A table of density of states near the Fermi level and work function for films with (110) faces

For 8 films with (110) faces we calculated the density of states near the Fermi level and work function with r2SCAN, using VASP, and the results are collected in the table below. Before the calculations, the structures were relaxed with a different method, PBE.

| crystal | crystal structure | film | DOS within 0.2 eV of the Fermi level (states/eV per atom) | work function (eV) |
|---|---|---|---|---|
| Pt(110) | fcc | 8.4 Å | 1.95 | 5.45 |
| YCu(110) | CsCl type | 7.4 Å | 0.83 | 3.22 |
| Ta(110) | bcc | 18.8 Å | 1.27 | 4.84 |
| ZrTaC2(110) | P4/mmm | 4.6 Å | 0.28 | 2.99 |
| CoNiCu(110) | I4mm | 8.8 Å | 0.85 | 4.59 |
| YPdGe(110) | half-Heusler | 4.5 Å | 0.82 | 3.16 |
| Li2GaPTe(110) | P4/mmm | 7.7 Å | 0.37 | 4.67 |
| TaNbRu2(110) | P4/mmm | 8.7 Å | 0.94 | 4.72 |

The density of states near the Fermi level and the work function broadly rise together: a higher density of states near the Fermi level usually comes with a larger work function. YCu(110) and Li2GaPTe(110) run against this tendency. Although the density of states near the Fermi level of YCu(110) is higher, 0.83 states/eV per atom as against 0.37 states/eV per atom, its work function (3.22 eV) is smaller than that of Li2GaPTe(110) (4.67 eV). Of all the crystals listed, Pt(110) has the largest work function (5.45 eV) and ZrTaC2(110) the smallest (2.99 eV).